# Calculated maximum zone-centre phonon frequency without LO shift, volume per atom and formation energy of crystals of space group I4/m

We report calculated maximum zone-centre phonon frequency without LO shift, volume per atom and formation energy for 6 crystals of space group I4/m. Calculations used SevenNet-0 in SevenNet 0.13.0.

| crystal | max. phonon at Γ, no LO shift (cm⁻¹) | volume per atom (Å³) | formation energy (eV/atom) |
|---|---|---|---|
| ZrHfPb2O6 | 767.0 | 14.396 | -2.528 |
| Sr2HfTaO6 | 669.8 | 13.714 | -3.128 |
| Ni2CuPt12 | 165.1 | 14.911 | -0.035 |
| TaSn2SbO6 | 694.9 | 14.680 | -1.630 |
| Sr2ZrNbO6 | 681.9 | 13.965 | -3.003 |
| Sr2LiRuO6 | 713.0 | 12.261 | -1.915 |

The largest volume per atom is found for Ni2CuPt12, the smallest volume per atom for Sr2LiRuO6. In most cases the volume per atom is larger where the formation energy is higher. For Sr2LiRuO6 and Sr2ZrNbO6 the trend does not hold: Sr2LiRuO6 has the higher formation energy (-1.915 eV/atom, -3.003 eV/atom for Sr2ZrNbO6), and its volume per atom of 12.261 Å³ is smaller than the 13.965 Å³ of Sr2ZrNbO6. For the subset of 3 crystals that contain strontium, the mean volume per atom is 13.313 Å³. For the remaining crystals it is 14.662 Å³. Whether each of these crystals can be made is not addressed by calculations of this kind, and some exist only in computation.